**Calculated net spin moment per atom, work function and density of states near the Fermi level of films with (001) faces**

The following table contains the net spin moment per atom, work function and density of states near the Fermi level of 8 films with (001) faces. These values were obtained by calculation with PBEsol, run in VASP 6.6.1.

```
crystal            crystal structure                     film  net moment per atom (μB)  work function (eV)  DOS within 0.2 eV of the Fermi level (states/eV per atom)
FeNi2(001)                      P2/m                   12.1 Å                      1.32                 5.1                                                       1.03
Co2Cu(001)                      P2/m                    6.1 Å                      1.15                 5.0                                                       1.04
Ta2Fe7(001)                        –  13 Å, Ta at the surface                      1.66                 4.9                                                       1.05
FeCo2(001)                    I4/mmm                    5.3 Å                      2.04                 4.7                                                       1.30
Al2Co3Ag(001)                      –  12 Å, Ag at the surface                      0.35                 4.6                                                       0.95
Al2Fe5B3(001)                      –   7 Å, Al at the surface                      0.60                 4.0                                                       0.67
Nb2CrCN2(001)                   Immm                    9.2 Å                      0.40                 3.5                                                       0.43
Mg5Mn2Zn3O10(001)                  –  11 Å, Mn at the surface                      0.49                 2.4                                                       0.05
```

Of the crystals in the table, FeCo2(001) had the largest net spin moment per atom, at 2.04 μB, and Al2Co3Ag(001) the smallest, at 0.35 μB. The density of states near the Fermi level and the net spin moment per atom generally rose together: a higher density of states near the Fermi level mostly went with a larger net spin moment per atom. Compared with Mg5Mn2Zn3O10(001), Al2Co3Ag(001) had a higher density of states near the Fermi level, 0.95 states/eV per atom against 0.05 states/eV per atom, and yet a smaller net spin moment per atom, 0.35 μB against 0.49 μB, contrary to the tendency. The 4 crystals that contain iron had a mean net spin moment per atom of 1.41 μB, compared with 0.60 μB for the others.